I used the unnamed code with PBEsol to calculate the basal-plane Drude plasma energy, maximum zone-centre phonon frequency without LO shift, basal-plane phonon-limited resistivity at 300 K and c-axis product of resistivity and mean free path of 6 crystals of space group P-3m1 that contain nickel, and the table lists the results.

```
crystal   basal-plane Drude plasma energy (eV)  max. phonon at Γ, no LO shift (cm⁻¹)  basal-plane phonon-limited resistivity at 300 K (μΩ cm)  c-axis product of resistivity and mean free path (×10⁻¹⁶ Ω m²)
In3Ni2                                   5.520                                211.41                                                     6.42                                                            18.7
NiAgSn2                                  7.125                                216.70                                                     7.19                                                            15.7
NiPdSn2                                  7.734                                245.13                                                     6.35                                                            17.8
Al3NiCu2                                 6.708                                335.24                                                     6.91                                                            12.9
Al3Ni2Rh                                 6.152                                353.35                                                    10.65                                                             7.5
Al2Ni                                    6.221                                361.88                                                     7.23                                                             9.0
```

The table shows a general trend of lower maximum zone-centre phonon frequencies without LO shift in crystals with larger c-axis products of resistivity and mean free path. The tendency does not hold for NiPdSn2 and NiAgSn2. The c-axis product of resistivity and mean free path is 17.8 ×10⁻¹⁶ Ω m² for NiPdSn2 and 15.7 ×10⁻¹⁶ Ω m² for NiAgSn2, so it is larger for NiPdSn2, whereas the maximum zone-centre phonon frequency without LO shift of NiPdSn2 (245.13 cm⁻¹) is higher than that of NiAgSn2 (216.70 cm⁻¹). The maximum zone-centre phonon frequency without LO shift ranges from 211.41 cm⁻¹ for In3Ni2 to 361.88 cm⁻¹ for Al2Ni.